### A table of mean nearest-neighbour distance and density for crystals of two elements

Below are 8 crystals of two elements with their mean nearest-neighbour distance and density, calculated with rigid-ion Morse using LAMMPS 22 Jul 2025. Unlike the other columns, the mean atomic mass needs no calculation. The formula gives it.

```
crystal  structure  mean nearest-neighbour distance (Å)  mean atomic mass (u)  density (g/cm³)
SiO2            P1                                 1.60                  20.0            1.863
TiO2         Fd-3m                                 1.78                  26.6            1.899
Li2O          Pnma                                 1.98                  10.0            2.129
GeO2          Pccn                                 1.71                  34.9            3.418
SnO2          Fddd                                 1.92                  50.2            3.455
MgO           R-3m                                 2.12                  20.2            3.484
Al2O3         Pbcn                                 1.83                  20.4            4.137
GeO2      fluorite                                 2.06                  34.9            6.476
```

- By mean nearest-neighbour distance, MgO comes out on top with 2.12 Å and SiO2 at the bottom with 1.60 Å.
- The density mostly goes up with the mean nearest-neighbour distance.
- Compare Li2O and Al2O3. The mean nearest-neighbour distance is 1.98 Å for Li2O and 1.83 Å for Al2O3, so Li2O has the larger mean nearest-neighbour distance. Still, its density of 2.129 g/cm³ is lower than the 4.137 g/cm³ of Al2O3.